Computed static permittivity, bulk modulus and transverse speed of sound for crystals of space group C2/c that contain oxygen

The following table gives the static permittivity, bulk modulus and transverse speed of sound of 6 crystals of space group C2/c that contain oxygen, as calculated with PBEsol in VASP.

```
crystal    static relative permittivity  bulk modulus (GPa)  transverse speed of sound (km/s)
YNbO4                                20              154.84                               3.5
CaCdSi2O6                             9               98.58                               3.1
MgZnSi2O6                             7               93.90                               4.1
BiO2                                 30               87.24                               2.2
NaLiNb2O6                            14               80.51                               2.5
CsLuC2O6                              8               38.36                               2.2
```

A tendency was apparent for the bulk modulus to be higher in crystals whose transverse speed of sound was higher. This did not hold for MgZnSi2O6 and YNbO4. The transverse speed of sound of MgZnSi2O6, 4.1 km/s, exceeded that of YNbO4, 3.5 km/s, but the bulk modulus of MgZnSi2O6 was lower, at 93.90 GPa against 154.84 GPa. Of the crystals in the table, YNbO4 had the highest bulk modulus, at 154.84 GPa, and CsLuC2O6 the lowest, at 38.36 GPa.

These results did not settle which of the crystals could actually be made. Some of them were purely hypothetical.